### Table of minimum direct gaps for crystals that contain germanium

Below are 12 crystals that contain germanium with their minimum direct gaps. The values come from calculations with LAK, run in VASP 6.6.1. The crystal structures were relaxed beforehand with a different method, LDA. The calculations do not give the mean atomic mass. The formula does.

| crystal | structure | mean atomic mass (u) | minimum direct gap (eV) |
|---|---|---|---|
| Si3GeO8 | C2 | 24 | 5.636 |
| Mg2GeSnO6 | R3 | 34 | 4.567 |
| SiGe5N8 | Pm | 36 | 3.448 |
| HfSiGeSnO8 | P-1 | 44 | 3.369 |
| Ge3N4 | Fd-3m | 39 | 3.216 |
| SiGeSn2O8 | Cmm2 | 39 | 2.764 |
| Cs2GeCl6 | Fm-3m | 61 | 2.694 |
| HfSiGePbO8 | P-1 | 51 | 2.020 |
| SiGe3 | R3m | 61 | 1.149 |
| PbGeO3 | Cm | 66 | 0.923 |
| MgIn2GeO6 | P-6m2 | 42 | 0.867 |
| GeSn | wurtzite | 96 | 0.280 |

Crystals with a larger minimum direct gap mostly have a lower mean atomic mass. The tendency does not hold for Cs2GeCl6 and MgIn2GeO6. The minimum direct gap of Cs2GeCl6 is larger (2.694 eV, against 0.867 eV for MgIn2GeO6). Its mean atomic mass is higher (61 u, against 42 u).

The results say nothing about whether each crystal can be made. Some of them exist only on paper.